Below are 6 point defects in crystals that contain lead with their distance to the site's neighbours and change in volume per atom. Each value was computed in the unnamed code at the r2SCAN+rVV10+SOC level.

```
crystal     crystal structure                      defect  mean distance to neighbours (Å)  change in volume (%)
Sn3Pb3Se5S               P3m1  Bi-doped, cell of 48 atoms                           2.9559                   0.5
Pb2SeS                   R-3m  Bi-doped, cell of 28 atoms                           2.9601                   0.1
GePb3TeSe3                 Cm                    8.33% Cl                           3.1907                   0.0
PbS                 rock salt  Ca-doped, cell of 54 atoms                           2.8723                  -0.3
PbO                    P6_3mc  Bi-doped, cell of 32 atoms                           2.2071                  -0.5
PbO2                     Pa-3                    12.5% Ge                           1.9550                  -4.4
```

Of all entries, Bi-doped Sn3Pb3Se5S shows the largest change in volume per atom, 0.5 %. At the other end is PbO2 with 12.5% Ge, with -4.4 %. A larger change in volume per atom usually goes with a larger distance to the site's neighbours in this table. Not all pairs follow the trend. Bi-doped Sn3Pb3Se5S has a larger change in volume per atom than GePb3TeSe3 with 8.33% Cl (0.5 % vs. 0.0 %). Its distance to the site's neighbours is smaller, though: 2.9559 Å vs. 3.1907 Å. Among the 3 crystals that contain selenium, the mean change in volume per atom is 0.2 %. Among the others it is -1.7 %.